**The volume per atom and net spin moment per atom of crystals that contain hafnium**

For 12 crystals that contain hafnium, the table shows the volume per atom and net spin moment per atom. These were obtained from PBE+U calculations in VASP. The mean atomic mass in the table was not calculated. It is taken from the formula.

```
crystal      structure  mean atomic mass (u)  volume per atom (Å³)  net moment per atom (μB)
KHf2CoF11         C2/m                 44.27                  15.5                     0.200
HfZnCoO4        P4_322                 52.40                  12.0                     0.000
Li2HfCoF8          I-4                 33.61                  10.9                     0.250
Hf2MnAgF11        C2/m                 48.58                  15.6                     0.333
HfMn4Pb5O15       Cmm2                 66.97                  12.7                     0.486
Hf2V2Pb4O13       Imm2                 71.22                  14.1                     0.000
K2Hf4Cr2O13       C2/m                 52.58                  14.3                     0.190
HfMnHgF7          Cmcm                 56.70                  15.2                     0.483
HfVCuO4           Imma                 51.00                  12.3                     0.000
La3HfFe5O14       P321                 47.76                  13.9                     0.217
Sr2HfMnO6        Fm-3m                 50.47                  12.6                     0.000
CsHfCoO4          Imm2                 62.05                  21.5                     0.000
```

- For Hf2V2Pb4O13 and La3HfFe5O14, the volume per atom is nearly the same, 14.1 Å³ against 13.9 Å³. The net spin moment per atom differs clearly, 0.000 μB against 0.217 μB.
- In this table, the volume per atom and the net spin moment per atom show no clear relation.
- The net spin moment per atom averages 0.326 μB over the 4 crystals that contain manganese. Over the rest it averages 0.107 μB.